### Hafnium vacancies: maximum atomic spin moment, defect formation energy and maximum gap near the Fermi level

This table gives maximum atomic spin moment, defect formation energy and maximum gap near the Fermi level for 10 hafnium vacancies. They were computed in VASP at the PBE level.

```
crystal,crystal structure,defect,max. spin moment of an atom (μB),defect formation energy (eV),max. gap near the Fermi level (eV)
HfO2,–,"Hf vacancy, sheet, cell of 35 atoms",0.385,16.149,4.4
MgHf2ZnO6,R3,"Hf vacancy (site 1 of 2), cell of 39 atoms",0.518,16.384,3.8
ZrHf3O8,Pmm2,"Hf vacancy (site 1 of 2), cell of 23 atoms",0.595,16.057,3.5
Hf3TiO8,I-42m,"Hf vacancy (8-fold site), cell of 23 atoms",0.327,16.040,2.9
ZrHf2TiO8,I-42m,"Hf vacancy, cell of 23 atoms",0.531,14.641,2.7
Zr2HfSiO8,Cmmm,"Hf vacancy, cell of 47 atoms",0.378,14.420,2.3
Li2HfWO6,R3,"Hf vacancy, cell of 39 atoms",0.684,15.800,1.9
Hf2TiVO8,Pm,"Hf vacancy (site 2 of 2), cell of 23 atoms",0.407,12.606,1.8
KLiHfN2,P-4m2,"Hf vacancy, cell of 29 atoms",0.391,10.106,1.7
Hf5GeN8,I-4,"Hf vacancy (site 1 of 2), cell of 27 atoms",0.467,11.067,1.5
```

Sorting the crystals by maximum atomic spin moment reveals no clear pattern in the defect formation energy. The maximum atomic spin moment hardly differs between the Hf vacancy in HfO2 (0.385 μB) and the Hf vacancy in KLiHfN2 (0.391 μB), while the defect formation energy does: 16.149 eV against 10.106 eV.

Each defect is neutral, and its energy assumes that atoms are exchanged with the pure elements.